Using SevenNet 0.13.0, I obtained the change in volume per atom and distance to the site's neighbours of 9 point defects in crystals that contain oxygen at the SevenNet-0 level. These calculated values are listed in the table.

| crystal | crystal structure | defect | change in volume (%) | mean distance to neighbours (Å) |
|---|---|---|---|---|
| YVO4 | I4_1/amd | Ta-doped, cell of 36 atoms | 1.539 | 1.8543 |
| CoPtO2 | R-3m | Ga-doped, cell of 28 atoms | -0.433 | 1.9214 |
| AlCuO2 | P6_3/mmc | Ga-doped, −1% biaxial strain in the (0001) plane, cell of 32 atoms | 0.487 | 1.9654 |
| TaNbO5 | Pmm2 | 10% N | 1.668 | 2.0195 |
| Al2NiO4 | spinel | Sn-doped, cell of 56 atoms | 1.808 | 2.0778 |
| TiZnO3 | R-3 | 12.5% Cd | 1.849 | 2.2864 |
| TiO2 | I4/mmm | 6.25% Cl | 4.891 | 2.3059 |
| La2O3 | C2/m | 25% Ba, −4.5% biaxial strain in the (11-20) plane | 4.579 | 2.6777 |
| LuYO2F2 | R3m | S-doped, cell of 24 atoms | 10.028 | 2.8712 |

On the whole, the distance to the site's neighbours rises with the change in volume per atom: where the change in volume per atom is larger, the distance to the site's neighbours is mostly larger too. An exception is Ta-doped YVO4: its change in volume per atom of 1.539 % is larger than that of Ga-doped CoPtO2 (-0.433 %), but its distance to the site's neighbours is smaller, 1.8543 Å compared with 1.9214 Å. I find the largest change in volume per atom for S-doped LuYO2F2 (10.028 %) and the smallest change in volume per atom for Ga-doped CoPtO2 (-0.433 %).